### Table of longitudinal speed of sound, shear modulus, Poisson's ratio and maximum zone-centre phonon frequency without LO shift for a set of crystals of space group Cm

The table below lists the longitudinal speed of sound, shear modulus, Poisson's ratio and maximum zone-centre phonon frequency without LO shift of 15 crystals of space group Cm, as calculated with PET-OMAD-S in UPET 0.3.1.

| crystal | longitudinal speed of sound (km/s) | shear modulus (GPa) | Poisson's ratio | max. phonon at Γ, no LO shift (cm⁻¹) |
|---|---|---|---|---|
| TaNbMo4P6 | 6.6 | 109.30 | 0.274 | 409 |
| AlIn5As6 | 4.1 | 26.14 | 0.295 | 322 |
| Al2B3P4N | 7.4 | 25.55 | 0.381 | 1948 |
| Si4GeSn2C5 | 7.6 | 98.78 | 0.231 | 789 |
| YSc3AlN5 | 8.8 | 130.65 | 0.220 | 658 |
| Si9C | 8.5 | 59.49 | 0.254 | 715 |
| Si2Ge3C | 5.7 | 44.55 | 0.261 | 760 |
| BeCd4Te3Se2 | 3.5 | 16.91 | 0.338 | 472 |
| MgZrAl4N6 | 8.8 | 84.93 | 0.286 | 742 |
| Al4SbAs2P | 5.5 | 33.92 | 0.278 | 402 |
| Ga4B3P7 | 7.2 | 71.50 | 0.224 | 695 |
| Al2Ga2InAs5 | 4.7 | 33.11 | 0.274 | 351 |
| MgPb4Se2S3 | 3.4 | 26.30 | 0.270 | 224 |
| Ge9Sn | 4.4 | 34.44 | 0.257 | 276 |
| Ge9Pb | 4.1 | 30.90 | 0.269 | 272 |

At the upper end of the range, Al2B3P4N reaches a maximum zone-centre phonon frequency without LO shift of 1948 cm⁻¹. At the lower end stands MgPb4Se2S3, with 224 cm⁻¹. On the whole, longitudinal speed of sound and maximum zone-centre phonon frequency without LO shift move in the same direction across the table, although individual crystals depart from this. One departure from the trend concerns YSc3AlN5 and Si2Ge3C. With a longitudinal speed of sound of 8.8 km/s, YSc3AlN5 lies above Si2Ge3C at 5.7 km/s, but its maximum zone-centre phonon frequency without LO shift, 658 cm⁻¹, is lower than that of Si2Ge3C, 760 cm⁻¹.